For 13 crystals of space group Imm2 that contain sulfur, the band gaps were calculated with GLLB-SC in GPAW. The values are given below. The calculations used structures previously relaxed with r2SCAN. The mean atomic mass is not a calculated result. It follows from the formula.

| crystal | mean atomic mass (u) | band gap (eV) |
|---|---|---|
| Zn4CdSe4S | 72.19 | 2.22 |
| ZnCd2SeS2 | 72.22 | 2.20 |
| MgCd2S3 | 57.55 | 3.35 |
| Sn2SeS3 | 68.76 | 1.60 |
| MgHg2S3 | 86.94 | 1.61 |
| Zn3SeS2 | 56.54 | 3.02 |
| Zn3TeSeS | 72.46 | 1.96 |
| Zn2BeSeS2 | 47.14 | 4.16 |
| MgCd2SeS2 | 65.37 | 3.05 |
| Cd3TeSeS | 95.98 | 1.26 |
| BeCd2SeS2 | 62.82 | 2.88 |
| BeHg2S3 | 84.40 | 1.45 |
| Cd2HgSeS2 | 94.75 | 1.03 |

The band gap of Zn2BeSeS2, 4.16 eV, is the largest band gap in the table. At the other end stands Cd2HgSeS2 with 1.03 eV. Crystals with a larger band gap mostly have a lower mean atomic mass. Against the tendency, the mean atomic mass of ZnCd2SeS2 is higher than that of Sn2SeS3 (72.22 u against 68.76 u), although ZnCd2SeS2 has the larger band gap (2.20 eV against 1.60 eV). Split by whether they contain mercury, the crystals give mean band gaps of 1.36 eV (3 crystals) and 2.57 eV (the rest).